**Results for crystals with the rock-salt structure: band gaps**

The table covers 10 crystals with the rock-salt structure. Their band gaps were obtained from calculations with r2SCAN in Quantum ESPRESSO. All calculations start from structures previously relaxed with PBEsol. Unlike the other columns, the mean atomic mass does not come from the calculations but from the formula.

\begin{tabular}{lrr}
\hline
crystal & band gap (eV) & mean atomic mass (u) \\
\hline
YS & 0.000 & 60.48 \\
LiCl & 7.393 & 21.20 \\
SrS & 2.889 & 59.84 \\
AgCl & 1.396 & 71.66 \\
TaN & 0.000 & 97.48 \\
YP & 0.000 & 59.94 \\
HfN & 0.000 & 96.25 \\
LaS & 0.000 & 85.48 \\
NiO & 0.474 & 37.35 \\
NaF & 7.205 & 20.99 \\
\hline
\end{tabular}

A higher mean atomic mass mostly goes with a smaller band gap. AgCl has a higher mean atomic mass than YP, 71.66 u against 59.94 u, but a larger band gap, 1.396 eV against 0.000 eV. This runs against the trend.